This section reports calculated values of the band gap and ionisation energy for 15 films that contain gallium. All calculations were carried out in CP2K 2026.2 at the PBE+D4 level. The underlying structures are those obtained from an earlier relaxation with PBE.

```
crystal            crystal structure    film  band gap (eV)  ionisation energy (eV)
Ga2O3(100)                      C2/m   6.1 Å          2.027                    7.15
Al4GaP5(11-20)                   R3m   3.9 Å          2.269                    6.23
AlGaO3(0001)                     R-3   4.5 Å          2.743                    6.02
AlGa4P5(100)                    Imm2   7.8 Å          1.386                    5.58
Ga5As2P3(100)                  I-4m2   4.0 Å          1.752                    5.35
AlGa3SbAs3(11-20)               P3m1   4.1 Å          1.723                    5.31
AlGa2As3(11-20)                 P3m1   4.1 Å          1.772                    5.23
Ga2InAsP2(100)                  Imm2   8.1 Å          1.271                    5.19
GaBPN(11-20)                     R3m   8.0 Å          0.859                    5.17
GaCuAsBr(11-20)                  R3m   8.1 Å          1.312                    5.17
GaInAsP(11-20)                   R3m  10.3 Å          0.948                    5.08
Ga2SbP(11-20)                    R3m   8.3 Å          0.923                    4.85
CsRbGa2S4(100)                    C2  17.7 Å          2.470                    4.84
AlGaPN(11-20)                    R3m   7.0 Å          0.684                    4.81
GaCuAsCl(010)                     Cc  11.8 Å          0.880                    4.66
```

Of all crystals listed, Ga2O3(100) shows the highest ionisation energy (7.15 eV). At the other end of the range stands GaCuAsCl(010), with 4.66 eV. In general, the ionisation energy is higher where the band gap is larger. The trend does not hold for all pairs. The band gap of CsRbGa2S4(100) is larger than that of AlGa4P5(100) (2.470 eV against 1.386 eV), but its ionisation energy is lower (4.84 eV against 5.58 eV).